Table of mean nearest-neighbour distance, longitudinal speed of sound and Poisson's ratio for crystals of space group P4/mmm

Table lists 8 crystals of space group P4/mmm with mean nearest-neighbour distance, longitudinal speed of sound and Poisson's ratio, calculated with PBEsol in Quantum ESPRESSO 7.5.

```
crystal,mean nearest-neighbour distance (Å),longitudinal speed of sound (km/s),Poisson's ratio
SrLa,3.754,2.7,0.306
Pb2SbF,2.713,3.0,0.305
YScS2,2.660,6.3,0.288
BaPbSe2,3.172,3.4,0.285
RbK2AuO,2.834,2.9,0.258
LiNiH2,1.816,6.9,0.249
HfTi3C4,2.137,8.4,0.209
GaAlN2,2.071,9.2,0.204
```

Of all entries, SrLa has the highest Poisson's ratio and GaAlN2 the lowest (0.306 and 0.204). Where the longitudinal speed of sound is higher, the Poisson's ratio is mostly lower. Exception: YScS2 has the higher longitudinal speed of sound (6.3 km/s vs 2.9 km/s for RbK2AuO), but its Poisson's ratio is higher (0.288 vs 0.258).